Computed mean nearest-neighbour distance and surface energy for films that contain aluminium

I've put the mean nearest-neighbour distance and surface energy of 13 films that contain aluminium into the table below. The figures come from SevenNet-l3i5 calculations run in SevenNet.

| crystal | crystal structure | film | mean nearest-neighbour distance (Å) | surface energy (J/m²) |
|---|---|---|---|---|
| Ba2AlAs(010) | Amm2 | 12.7 Å | 3.0607 | 0.363 |
| NaAlGe(100) | P4/nmm | 10.4 Å | 2.7508 | 0.447 |
| Al6Co(100) | I4/mmm | 4.2 Å | 2.6095 | 1.345 |
| Al3Ir(010) | C2/m | 4.4 Å | 2.5942 | 1.748 |
| AlCu(110) | P4/mmm | 14.0 Å | 2.5816 | 1.195 |
| TiAlNi2(110) | Heusler | 6.2 Å | 2.4926 | 1.568 |
| Al3CuIr(11-20) | P3m1 | 8.4 Å | 2.4867 | 1.368 |
| AlGaIn2P4(010) | Cm | 6.1 Å | 2.4141 | 0.703 |
| Mn3Al(110) | Fm-3m | 8.1 Å | 2.3773 | 1.622 |
| AlB2(10-11) | P6/mmm | 18.3 Å | 1.9113 | 1.275 |
| AlAgO2(11-20) | R-3m | 5.8 Å | 1.8890 | 0.964 |
| Al2O3(100) | C2/m | 17.4 Å | 1.8006 | 0.638 |
| AlBN2(11-20) | P3m1 | 7.2 Å | 1.6039 | 0.788 |

As far as this table goes, knowing the mean nearest-neighbour distance of a crystal tells you little about its surface energy. The surface energy is highest for Al3Ir(010), at 1.748 J/m², and lowest for Ba2AlAs(010), at 0.363 J/m². Compare AlGaIn2P4(010) and Mn3Al(110): nearly equal in mean nearest-neighbour distance (2.4141 Å, 2.3773 Å), yet clearly apart in surface energy (0.703 J/m², 1.622 J/m²).